Calculations with RPBE in SIESTA 5.4.2 provide the work function and density of states near the Fermi level of 9 films with (110) faces, which are given in the table below. All structures were first relaxed with PBE, and the calculations were then performed on them.

```
crystal,crystal structure,film,work function (eV),DOS within 0.2 eV of the Fermi level (states/eV per atom)
CaAl2C2(110),P2/m,7.5 Å,3.2,0.285
Cr3Se4(110),C2/m,7.0 Å,4.8,0.385
MnZnPd2(110),Pmmm,9.0 Å,4.2,0.371
NbMo(110),CsCl type,13.7 Å,4.0,0.820
HfTiSi4(110),F222,8.5 Å,3.7,0.600
Ti2Zn(110),I4/mmm,8.5 Å,3.3,1.649
Ni2RuSi6(110),Immm,6.3 Å,4.8,0.336
CoGe(110),C2/m,7.1 Å,4.4,0.753
CrAu4(110),I4/m,4.6 Å,4.7,0.434
```

The density of states near the Fermi level is highest for Ti2Zn(110), at 1.649 states/eV per atom, and lowest for CaAl2C2(110), at 0.285 states/eV per atom. Knowing the density of states near the Fermi level of a crystal in this table does not allow a reliable estimate of its work function.